### Crystals with the hcp structure: density and lattice parameter a

The table lists the density and lattice parameter a of 10 crystals with the hcp structure. All values were calculated with SevenNet-l3i5 in SevenNet.

\begin{tabular}{lrr}
\hline
crystal & density (g/cm³) & a (Å) \\
\hline
Pt & 20.51 & 2.79 \\
Sr & 2.65 & 4.26 \\
Be & 1.88 & 2.25 \\
Hf & 13.19 & 3.20 \\
Mg & 1.76 & 3.20 \\
Dy & 8.43 & 3.61 \\
Ta & 15.92 & 2.86 \\
Re & 20.49 & 2.78 \\
V & 6.09 & 2.61 \\
Pb & 10.75 & 3.55 \\
\hline
\end{tabular}

Knowing the density of a crystal in this table does not help predict its lattice parameter a. The lattice parameter a of Sr is the largest in this set, at 4.26 Å. At the other end, Be has a lattice parameter a of 2.25 Å.